Each row is one of 12 point defects in crystals that contain tungsten. The outward shift of the neighbours, defect formation energy, density of states near the Fermi level and maximum shift of a host atom come from calculations with PBEsol. The program was the unnamed code.

```
crystal   crystal structure                                                             defect  mean outward shift of neighbours (Å)  defect formation energy (eV)  DOS within 0.4 eV of the Fermi level (states/eV per atom)  max. shift of a host atom (Å)
WMo                    Cmme                                 W-on-Mo antisite, cell of 36 atoms                                  0.00                         0.010                                                      0.538                          0.003
RuW                 WC type                                 W-on-Ru antisite, cell of 36 atoms                                  0.02                         0.840                                                      0.913                          0.040
Ta2WC3                 Cmcm                   W-on-Ta antisite (site 2 of 2), cell of 24 atoms                                 -0.01                         1.718                                                      0.396                          0.051
Al2WMo5               P-4m2                                Mo-on-Al antisite, cell of 32 atoms                                  0.01                         1.770                                                      0.521                          0.020
Nb2WCN2                Amm2                                        W vacancy, cell of 29 atoms                                  0.12                         2.016                                                      0.326                          0.144
NbWTe4                    –  Nb-on-Te antisite (next to 2 Nb and 1 W), sheet, cell of 36 atoms                                 -0.04                         2.202                                                      0.484                          0.276
WMo3                 P4/mmm                Mo vacancy (next to 4 Mo and 4 W), cell of 31 atoms                                 -0.02                         3.127                                                      0.570                          0.028
Nb2W2CN3                 Pm                          N vacancy (site 3 of 3), cell of 23 atoms                                  0.00                         3.384                                                      0.306                          0.092
HfW2            cubic Laves                                        W vacancy, cell of 23 atoms                                 -0.09                         4.131                                                      0.688                          0.095
Ti2NbWO8                 Cm                          O vacancy (site 8 of 8), cell of 35 atoms                                 -0.67                         4.773                                                      0.257                          0.686
Nb2Co9W                 R3m                         Nb vacancy (site 2 of 2), cell of 35 atoms                                 -0.09                         4.905                                                      1.107                          0.113
HfTi2WO8               Pmm2                         Ti vacancy (site 2 of 2), cell of 23 atoms                                  0.15                         4.952                                                      0.003                          0.716
```

The largest maximum shift of a host atom belongs to the Ti vacancy in HfTi2WO8, with 0.716 Å. The smallest maximum shift of a host atom belongs to the W-on-Mo antisite in WMo, with 0.003 Å. Compare the defect formation energy with the maximum shift of a host atom. In most cases the crystal whose defect formation energy is higher also has the larger maximum shift of a host atom. Compare the N vacancy in Nb2W2CN3 and the W vacancy in Nb2WCN2. The N vacancy in Nb2W2CN3 has the higher defect formation energy, 3.384 eV against 2.016 eV. But its maximum shift of a host atom, 0.092 Å, is smaller than the 0.144 Å of the W vacancy in Nb2WCN2. A near match in defect formation energy (4.905 eV for the Nb vacancy in Nb2Co9W, 4.952 eV for the Ti vacancy in HfTi2WO8) does not mean a near match in maximum shift of a host atom. Here it is 0.113 Å against 0.716 Å. These are neutral defects. The pure elements serve as the source and sink of atoms for their energies.